For 13 crystals of space group P4mm I computed the shear modulus and elastic constant C33 with PET-OMAD-S in UPET, and the results are collected in the table below.

| crystal | shear modulus (GPa) | C33 (GPa) |
|---|---|---|
| CsSc2AsC | 13.06 | 40 |
| KNaMg2As2 | 16.53 | 45 |
| BaScAg2Sb4 | 22.30 | 64 |
| Ga2InAsP2 | 30.01 | 99 |
| Cu3Se2 | 23.15 | 122 |
| InAg9AuSn | 28.60 | 131 |
| Zr2Si2SeS | 75.45 | 167 |
| Hf2Si2SeS | 79.66 | 175 |
| Ti2CuRu | 70.36 | 227 |
| MgZrOs2C4 | 57.91 | 278 |
| TiAlPt2 | 41.91 | 281 |
| Zr2Nb2CN3 | 144.70 | 507 |
| Nb2V2CN3 | 127.66 | 533 |

As a rough rule in this table, the shear modulus is higher for crystals whose elastic constant C33 is higher, although not every pair follows it. The trend breaks for TiAlPt2 relative to Zr2Si2SeS, where a higher elastic constant C33 (281 GPa rather than 167 GPa) comes with a shear modulus that is lower, namely 41.91 GPa rather than 75.45 GPa. Averaged over the 3 entries that contain zirconium, the shear modulus is 92.69 GPa, while the remaining crystals average 45.32 GPa.